The following table contains calculated values of the formation energy and band gap for 15 crystals of space group P-3m1. The calculations were carried out in VASP with r2SCAN+D3(BJ).

```
crystal      formation energy (eV/atom)  band gap (eV)
GaTlTeSe                        -0.2911           0.00
ReSeS                           -0.2596           0.00
Mg2In2Te2O3                     -1.4544           0.00
NbPtS4                          -0.8609           0.00
BiS                             -0.3793           0.00
V3SnSe8                         -0.6640           0.00
NbWSe4                          -0.7831           0.00
PtSnSe4                         -0.4342           0.17
Hf2TeS3                         -1.6466           0.38
Mo2SeS3                         -0.9714           0.43
HfSnS4                          -1.2374           1.40
Mg2Ga2Te2S3                     -1.0684           1.61
TiN2O6F2                        -0.8633           1.67
Mg2Sc2Te2S3                     -1.4425           1.86
ZrMo2O8                         -2.5714           3.59
```

Although the formation energy of NbPtS4 (-0.8609 eV/atom) is close to that of TiN2O6F2 (-0.8633 eV/atom), their band gap differs clearly: 0.00 eV against 1.67 eV. A higher formation energy tends to go with a smaller band gap in this table. TiN2O6F2 and Mg2In2Te2O3 run against this tendency. Although TiN2O6F2 has the higher formation energy (-0.8633 eV/atom, compared with -1.4544 eV/atom for Mg2In2Te2O3), its band gap of 1.67 eV is larger than the 0.00 eV of Mg2In2Te2O3. PtSnSe4 and NbPtS4 constitute a further counterexample. The higher formation energy is obtained for PtSnSe4, at -0.4342 eV/atom compared with -0.8609 eV/atom for NbPtS4. Nevertheless, the band gap of PtSnSe4 (0.17 eV) is larger than the 0.00 eV calculated for NbPtS4. Taken together, the 3 crystals that contain oxygen give a mean band gap of 1.75 eV, the remaining ones a mean of 0.49 eV.